# Net spin moments per atom of crystals that contain tantalum

This table covers 8 crystals that contain tantalum. The columns give net spin moments per atom, calculated with HSE06 using VASP 6.6.1. Structure relaxation was done separately, with PBEsol. The mean atomic mass is not a result of the calculations. It follows from the formula.

```
crystal	structure	net moment per atom (μB)	mean atomic mass (u)
GdTaO4	P2/c	1.167	67
DyTaO4	P2/c	0.833	68
Li4TaCo3O8	R-3m	0.625	32
TaCrSe4	Cmmm	0.517	91
TaFePb2O6	P4/mmm	0.500	75
Ta2FeO6	P4_2/mnm	0.444	57
Ta2CrN3	P-6	0.227	76
Ba2TaRuO6	P4/mmm	0.109	65
```

The largest net spin moment per atom belongs to GdTaO4. The smallest belongs to Ba2TaRuO6. No clear pattern links the net spin moment per atom to the mean atomic mass in this set.